Listed here are 9 crystals that contain cadmium together with their band gaps, which were computed with revPBE+D3(BJ) using CP2K 2026.2. Before these calculations, all structures were relaxed with PBEsol. The mean atomic mass is fixed by the formula of each crystal and is therefore not a calculated quantity.

```
crystal,structure,band gap (eV),mean atomic mass (u)
ZnGa4CdO8,F-43m,2.2,41.8
ZnCdGeO4,Imma,0.9,44.9
CdTe,wurtzite,1.0,120.0
CaCd3Ge,P4/nmm,0.0,90.0
Ca2Cd6SiGe,P4mm,0.0,85.5
CdAl2O4,spinel,2.9,32.9
CdS,wurtzite,1.3,72.2
CaCd3Si,P4/nmm,0.0,81.1
LiCdSn,P6_3/mmc,0.0,79.4
```

Averaged over the 3 entries that contain oxygen, the band gap is 2.0 eV, compared with 0.4 eV for the rest. The band gap and the mean atomic mass tend to move in opposite directions: where the band gap is larger, the mean atomic mass is mostly lower. This is not without exceptions. CdTe, whose band gap of 1.0 eV is larger than that of LiCdSn (0.0 eV), has a mean atomic mass of 120.0 u, which is higher than the 79.4 u of LiCdSn.